Computed values of outward shift of the neighbours and maximum shift of a host atom for nitrogen vacancies in crystals that contain nitrogen

UPET 0.3.1 calculations with PET-OMAD-S provided the outward shift of the neighbours and maximum shift of a host atom of the 13 nitrogen vacancies in crystals that contain nitrogen in the table.

| crystal | crystal structure | defect | mean outward shift of neighbours (Å) | max. shift of a host atom (Å) |
|---|---|---|---|---|
| Sc3Ga2InN6 | Cm | N vacancy (site 2 of 6), cell of 23 atoms | 0.01 | 0.16 |
| HfTiCN | P4/mmm | N vacancy, cell of 31 atoms | 0.10 | 0.13 |
| YScIn2N4 | P4/mmm | N vacancy (next to 2 In and 4 Y), cell of 31 atoms | 0.00 | 0.08 |
| ScAlN2 | C2/m | N vacancy (next to 2 Al and 4 Sc), cell of 23 atoms | 0.03 | 0.08 |
| ScN | rock salt | N vacancy, cell of 31 atoms | 0.08 | 0.08 |
| Ti2CN | R-3m | N vacancy, cell of 27 atoms | 0.07 | 0.08 |
| Ti3CN2 | P-3m1 | N vacancy, cell of 23 atoms | 0.06 | 0.07 |
| HfTi4N5 | R-3m | N vacancy (site 1 of 3), cell of 39 atoms | 0.04 | 0.06 |
| ZrHfN2 | P-6m2 | N vacancy, cell of 35 atoms | 0.04 | 0.06 |
| Zr2Hf2N3 | R3m | N vacancy (next to 6 Zr), cell of 27 atoms | 0.05 | 0.06 |
| ZrN | rock salt | N vacancy, cell of 31 atoms | 0.05 | 0.05 |
| Hf4CN3 | R-3m | N vacancy (site 1 of 2), cell of 31 atoms | 0.02 | 0.03 |
| Nb2WCN2 | P3m1 | N vacancy (next to 6 Nb), cell of 23 atoms | 0.01 | 0.02 |

For these crystals, the maximum shift of a host atom and the outward shift of the neighbours appear unrelated. The maximum shift of a host atom is largest for the N vacancy in Sc3Ga2InN6, at 0.16 Å, and smallest for the N vacancy in Nb2WCN2, at 0.02 Å.